**Table of bulk moduli for crystals with the cubic perovskite structure**

Here we give the bulk moduli of 11 crystals with the cubic perovskite structure. The values come from r2SCAN+rVV10 calculations in the unnamed code. Note one point about the mean atomic mass. It is taken from the formula, not calculated.

<table>
<tr><th>crystal</th><th>mean atomic mass (u)</th><th>bulk modulus (GPa)</th></tr>
<tr><td>CsPbBr3</td><td>116</td><td>23</td></tr>
<tr><td>CsHgBr3</td><td>115</td><td>31</td></tr>
<tr><td>CsCdCl3</td><td>70</td><td>38</td></tr>
<tr><td>CsPbF3</td><td>79</td><td>49</td></tr>
<tr><td>RbCaF3</td><td>37</td><td>58</td></tr>
<tr><td>CsCaF3</td><td>46</td><td>58</td></tr>
<tr><td>KCdF3</td><td>42</td><td>69</td></tr>
<tr><td>RbCdF3</td><td>51</td><td>69</td></tr>
<tr><td>RbMnF3</td><td>39</td><td>76</td></tr>
<tr><td>KZnF3</td><td>32</td><td>88</td></tr>
<tr><td>PbTiO3</td><td>61</td><td>198</td></tr>
</table>

The bulk modulus ranges from 23 GPa for CsPbBr3 to 198 GPa for PbTiO3. The bulk modulus and the mean atomic mass tend to move in opposite ways. A higher bulk modulus usually comes with a lower mean atomic mass. RbCaF3 and PbTiO3 are a counterexample. With 198 GPa against 58 GPa, PbTiO3 has the higher bulk modulus. But its mean atomic mass is higher: 61 u, against 37 u for RbCaF3.